The table lists the Young's modulus and elastic constant C11 of 11 crystals of space group P4/mmm. All values were calculated with PBEsol in GPAW 26.7.0.

| crystal | Young's modulus (GPa) | C11 (GPa) |
|---|---|---|
| KMg4As2P | 31.86 | 86.08 |
| KNaH2 | 33.97 | 36.35 |
| LiSb | 41.97 | 129.74 |
| HgCdTe2 | 60.13 | 86.96 |
| CdPbS2 | 81.11 | 106.94 |
| LuIn2Ge | 81.70 | 111.07 |
| HfTeF2 | 106.03 | 231.25 |
| SrCuO2 | 176.42 | 270.09 |
| Al2GaF9 | 180.11 | 329.81 |
| Al2Ru | 193.56 | 257.89 |
| Lu3InN4 | 326.58 | 372.67 |

The elastic constant C11 and the Young's modulus tend to rise together. A higher elastic constant C11 mostly goes with a higher Young's modulus. LiSb is an exception. Its elastic constant C11 is higher than that of CdPbS2 (129.74 GPa against 106.94 GPa). But its Young's modulus is lower: 41.97 GPa against 81.11 GPa. The elastic constant C11 is highest for Lu3InN4 (372.67 GPa) and lowest for KNaH2 (36.35 GPa).